# Calculated minimum direct gaps for crystals of four elements

We calculate the minimum direct gaps of 14 crystals of four elements with TASK in GPAW 26.7.0 and collect the values in the table below. A relaxation with PBEsol provides the crystal structures used here. The mean atomic mass is not a result of the calculations but follows from the formula.

```
crystal     structure  mean atomic mass (u)  minimum direct gap (eV)
In2Cu2Te3S         C2                 96.45                     0.81
ZnAg2SnS4       I-42m                 66.01                     1.15
Ga2Cu2Te3S         C2                 85.17                     1.24
Cd2HgSeS2        Imm2                 94.75                     1.53
BaSrTi2O6         R3m                 41.67                     2.92
Sr2HfTiO6      P4/mmm                 49.76                     2.95
Ba2ZrTiO6       Fm-3m                 50.97                     3.28
KLaTiO4        P4/nmm                 41.41                     3.38
Sr2ZrTiO6       Fm-3m                 41.03                     3.45
Ca2ZrTiO6       Fm-3m                 31.52                     3.52
Si2GeSnO8        Pmmm                 31.29                     3.77
Sr2TiSnO6        I4/m                 43.78                     4.04
Ba2CdWO6        Fm-3m                 66.69                     4.12
Ca2TiSnO6        I4/m                 34.27                     4.14
```

A higher mean atomic mass tends to go with a smaller minimum direct gap. Ba2CdWO6 and BaSrTi2O6 go against this tendency: Ba2CdWO6 has the higher mean atomic mass (66.69 u against 41.67 u), yet its minimum direct gap is larger (4.12 eV against 2.92 eV). Sr2TiSnO6 and Sr2ZrTiO6 also break the tendency: Sr2TiSnO6 has the higher mean atomic mass (43.78 u against 41.03 u), yet its minimum direct gap is larger than that of Sr2ZrTiO6 (4.04 eV against 3.45 eV). ZnAg2SnS4 and Ba2CdWO6 have nearly the same mean atomic mass (66.01 u and 66.69 u) but clearly different minimum direct gaps (1.15 eV and 4.12 eV).